Below are the densities of states near the Fermi level of 20 crystals that contain copper, as calculated using PBE in GPAW 26.7.0. Before these calculations, all structures had been relaxed using r2SCAN. The mean atomic mass is derived from the formula, not from the calculations.

| crystal | structure | mean atomic mass (u) | DOS within 0.2 eV of the Fermi level (states/eV per atom) |
|---|---|---|---|
| MgCd2CuS4 | P3m1 | 55 | 0.417 |
| Al3Cu2Rh | Fmm2 | 52 | 0.295 |
| AlCu | C2/m | 45 | 0.205 |
| CuAgAuSn | P3m1 | 122 | 0.391 |
| TiCuPtW | P4mm | 123 | 1.019 |
| Al2CuRu | Cmme | 55 | 0.482 |
| CuAg2Sn | Pmm2 | 99 | 0.271 |
| TiCuIrW | P4mm | 122 | 0.725 |
| Cu2SiP2 | Pmmm | 43 | 0.403 |
| Al3Cu2Pt | Fmm2 | 67 | 0.348 |
| Al3Cu2Ru | Fmm2 | 52 | 0.440 |
| CdCu2S2 | I4/mmm | 61 | 0.349 |
| Al5CuPt2 | Pm | 74 | 0.300 |
| Cu3Au3Sn2 | Amm2 | 127 | 0.265 |
| TiCuRhW | P4mm | 100 | 0.758 |
| TiCuRuW | P4mm | 99 | 0.466 |
| Nb2Al3CuRu4 | Amm2 | 73 | 0.541 |
| Al3Cu2Ir | Fmm2 | 67 | 0.329 |
| InCu | CsCl type | 89 | 0.389 |
| Ti2AlCu | Cmmm | 47 | 1.050 |

Of the crystals listed, Ti2AlCu has the highest density of states near the Fermi level (1.050 states/eV per atom) and AlCu the lowest (0.205 states/eV per atom). In this table there is no clear relationship between density of states near the Fermi level and mean atomic mass. The 5 crystals that contain titanium have a mean density of states near the Fermi level of 0.804 states/eV per atom, against 0.362 states/eV per atom for the remainder.